Computed shear modulus and volume per atom for crystals of space group Amm2 that contain platinum

The table lists the shear modulus and volume per atom of 7 crystals of space group Amm2 that contain platinum, calculated with PBEsol in the unnamed plane-wave code.

| crystal | shear modulus (GPa) | volume per atom (Å³) |
|---|---|---|
| Ni3Pd2PtSi3 | 69.81 | 12.36 |
| Ni2Pd3PtSi3 | 68.57 | 12.97 |
| Al4CoNiPt2 | 35.97 | 13.02 |
| Pd5PtSi3 | 61.20 | 13.98 |
| AgAu2Pt3 | 60.26 | 15.88 |
| Th2Al5Pt | 33.71 | 20.38 |
| Cs2PtI3Cl | 5.32 | 44.58 |

As a tendency, crystals with a larger volume per atom showed a lower shear modulus. Pd5PtSi3 and Al4CoNiPt2 went against this. Pd5PtSi3 had the larger volume per atom, 13.98 Å³ against 13.02 Å³, but its shear modulus, 61.20 GPa, was higher than the 35.97 GPa of Al4CoNiPt2. Cs2PtI3Cl had the largest volume per atom, 44.58 Å³, and Ni3Pd2PtSi3 the smallest, 12.36 Å³.